Calculated mean nearest-neighbour distance, formation energy, density and elastic constant C33 of crystals that contain tin

The following table reports calculated mean nearest-neighbour distance, formation energy, density and elastic constant C33 for 9 crystals that contain tin, obtained with PET-OMAD-S+D3(BJ) in UPET.

| crystal | structure | mean nearest-neighbour distance (Å) | formation energy (eV/atom) | density (g/cm³) | C33 (GPa) |
|---|---|---|---|---|---|
| MgSnN2 | R3m | 2.0349 | -0.43 | 5.165 | 232.4 |
| SnPbSb2 | R3m | 2.8358 | 0.23 | 6.261 | 53.3 |
| CsRbSn2Cl6 | P4/mmm | 2.9353 | -1.54 | 3.457 | 64.5 |
| Si4SnC5 | P3m1 | 1.8963 | 0.00 | 4.317 | 499.8 |
| SiSnC2 | P6_3mc | 1.9436 | 0.36 | 5.530 | 406.1 |
| Cs2Sn2Br3Cl3 | P4mm | 2.9785 | -1.51 | 4.098 | 61.3 |
| Sn3N4 | P6_3/m | 2.0211 | 0.13 | 5.998 | 253.4 |
| Mg4Si3SnN8 | P3m1 | 1.8189 | -0.90 | 3.775 | 285.0 |
| Ge3Sn3N8 | P-6 | 1.8922 | -0.04 | 5.946 | 277.9 |

Values of the elastic constant C33 span the interval between 53.3 GPa, found for SnPbSb2, and 499.8 GPa, found for Si4SnC5. In general, the mean nearest-neighbour distance decreases as the elastic constant C33 increases, so that a higher elastic constant C33 mostly goes with a smaller mean nearest-neighbour distance. Comparing Si4SnC5 and Mg4Si3SnN8 shows a deviation from this behaviour, since Si4SnC5 combines a higher elastic constant C33 (499.8 GPa against 285.0 GPa) with a mean nearest-neighbour distance that is larger (1.8963 Å against 1.8189 Å). SiSnC2 and Ge3Sn3N8 provide another counterexample, since SiSnC2 combines the higher elastic constant C33 of the two (406.1 GPa vs. 277.9 GPa) with a mean nearest-neighbour distance that is larger than that of Ge3Sn3N8 (1.9436 Å vs. 1.8922 Å).